## Comparing crystals of three elements by mean nearest-neighbour distance and density

For 11 crystals of three elements we calculated the mean nearest-neighbour distance and density with PET-OMat-S in UPET, and the results are in the table below. The mean atomic mass is simply derived from the formula, so it does not depend on the calculations.

<table>
<tr><th>crystal</th><th>structure</th><th>mean nearest-neighbour distance (Å)</th><th>density (g/cm³)</th><th>mean atomic mass (u)</th></tr>
<tr><td>NiCuSb2</td><td>P-3m1</td><td>2.6034</td><td>8.1</td><td>91</td></tr>
<tr><td>ZrTi3Si4</td><td>Pmm2</td><td>2.6267</td><td>4.6</td><td>43</td></tr>
<tr><td>Nb5Se2S2</td><td>C2/m</td><td>2.5729</td><td>6.9</td><td>76</td></tr>
<tr><td>Ti2FeS4</td><td>spinel</td><td>2.2988</td><td>3.7</td><td>40</td></tr>
<tr><td>In2HgTe4</td><td>Ama2</td><td>2.8362</td><td>5.9</td><td>134</td></tr>
<tr><td>HoPtSb</td><td>half-Heusler</td><td>2.8550</td><td>11.2</td><td>161</td></tr>
<tr><td>Al5Co2Pt3</td><td>Cmmm</td><td>2.5325</td><td>10.2</td><td>84</td></tr>
<tr><td>AlGa5N6</td><td>Pm</td><td>1.9443</td><td>5.5</td><td>38</td></tr>
<tr><td>FeNi9Pt2</td><td>Cmmm</td><td>2.5020</td><td>11.5</td><td>81</td></tr>
<tr><td>LiInO2</td><td>R-3m</td><td>2.2293</td><td>5.7</td><td>38</td></tr>
<tr><td>VGaO4</td><td>C2/m</td><td>1.8082</td><td>4.3</td><td>31</td></tr>
</table>

On the whole, the mean nearest-neighbour distance and the mean atomic mass go up together: a larger mean nearest-neighbour distance tends to come with a higher mean atomic mass. ZrTi3Si4 and Al5Co2Pt3 do not follow this. The mean nearest-neighbour distance of ZrTi3Si4 is larger (2.6267 Å versus 2.5325 Å), but its mean atomic mass of 43 u is lower than the 84 u of Al5Co2Pt3. Of all crystals in the table, HoPtSb has the largest mean nearest-neighbour distance (2.8550 Å) and VGaO4 the smallest mean nearest-neighbour distance (1.8082 Å).